## Crystals that contain strontium, calculated minimum direct gap and refractive index

We calculated the minimum direct gap and refractive index of 9 crystals that contain strontium with PBE, using Quantum ESPRESSO. The results are collected in the table. All calculations started from structures that had been relaxed with PBEsol. The mean atomic mass in the table was taken from the formula, not calculated.

```
crystal         structure  minimum direct gap (eV)  long-wavelength refractive index  mean atomic mass (u)
SrF2             fluorite                      7.2                             1.499                  41.9
SrHfO3               P4mm                      4.1                             2.073                  62.8
SrHfO3   cubic perovskite                      4.1                             2.076                  62.8
SrNb2O6            P4/mmm                      2.2                             2.446                  41.0
SrTiO3               P4mm                      2.3                             2.464                  36.7
SrTiO3               Amm2                      2.3                             2.470                  36.7
SrTe            rock salt                      2.4                             2.479                 107.6
SrTiO3   cubic perovskite                      2.2                             2.482                  36.7
SrTiO3             I4/mcm                      2.0                             2.496                  36.7
```

As a tendency, a larger minimum direct gap went with a lower refractive index in this table. An exception to this was found in SrTe compared with SrNb2O6: 2.4 eV against 2.2 eV for the minimum direct gap, which is larger for SrTe, but 2.479 against 2.446 for the refractive index, which is higher for SrTe. SrTiO3 (I4/mcm) came out with the highest refractive index, 2.496, while SrF2 had the lowest refractive index, 1.499. For the 4 crystals that contain titanium, the mean refractive index came to 2.478, compared with 2.115 for the others.